This table gives the formation energy and Poisson's ratio of 9 crystals of two elements. Every value was computed with PBE using VASP.

\begin{tabular}{lrrr}
\hline
crystal & structure & formation energy (eV/atom) & Poisson's ratio \\
\hline
In2Cd & antifluorite & 0.0478 & 0.43 \\
LaAg & CsCl type & -0.2681 & 0.37 \\
LaHg & CsCl type & -0.5073 & 0.36 \\
NiMo3 & Cu3Au type & 0.1041 & 0.35 \\
CaIr2 & cubic Laves & -0.4516 & 0.33 \\
TaMo3 & Fm-3m & -0.1140 & 0.31 \\
InN & wurtzite & 0.0911 & 0.31 \\
VMn & CsCl type & -0.3063 & 0.29 \\
HfB & rock salt & -0.4144 & 0.28 \\
\hline
\end{tabular}

At 0.1041 eV/atom, the formation energy of NiMo3 is the highest listed. LaHg sits at the other end with -0.5073 eV/atom. Sorted by formation energy, the crystals fall in no recognizable order of Poisson's ratio.